The table below collects the band gaps for 12 crystals that contain strontium, computed with LDA (VWN) in FLEUR. These calculations start from structures relaxed earlier with another method, namely PBE. One column doesn't come from the calculations at all. The mean atomic mass follows directly from each formula.

| crystal | structure | band gap (eV) | mean atomic mass (u) |
|---|---|---|---|
| SrMgPt6O8 | Pm-3 | 0.0 | 88.15 |
| SrGa2Sn2 | Imm2 | 0.0 | 92.90 |
| BaSrHf2O6 | P4/mmm | 3.5 | 67.79 |
| Sr2TiSnO6 | Fm-3m | 3.0 | 43.78 |
| SrMgI4 | R-3m | 1.6 | 103.25 |
| Sr2ZrTiO6 | P4/mmm | 1.7 | 41.03 |
| SrZrO3 | cubic perovskite | 3.2 | 45.37 |
| Sr3MgNb2O9 | P-3m1 | 2.7 | 41.13 |
| SrTaO3 | cubic perovskite | 0.0 | 63.31 |
| SrCaAl2O6 | P4/mmm | 0.0 | 27.77 |
| BaSrHfTiO6 | Pmmm | 2.3 | 54.73 |
| Sr2FePtO6 | P4/mmm | 0.0 | 52.22 |

Sorting these crystals by mean atomic mass tells us nothing clear about their band gap.

Band gaps from LDA (VWN) usually come out smaller than measured ones.